Calculated values of volume per atom, band gap and density for crystals that contain zinc

The table lists the volume per atom, band gap and density of 9 crystals that contain zinc, calculated with r2SCAN in the unnamed code.

```
crystal   structure  volume per atom (Å³)  band gap (eV)  density (g/cm³)
ZnO       NiAs type                  9.83            1.4             6.87
InGaZnO4        R3m                 11.64            1.8             6.40
Zn4Se3S       P-43m                 21.90            2.0             5.03
ZnS          P6/mmm                 17.93            0.0             4.51
Zn2S3         P-3m1                 17.39            0.0             4.33
MgZnO2          R3m                 11.81            2.2             4.28
ZnS          P6_3mc                 19.57            2.7             4.13
ZnS        wurtzite                 19.59            2.8             4.13
Cs4Zn         Pm-3m                 91.27            0.0             2.17
```

In this set, the band gap did not follow the density in any clear way.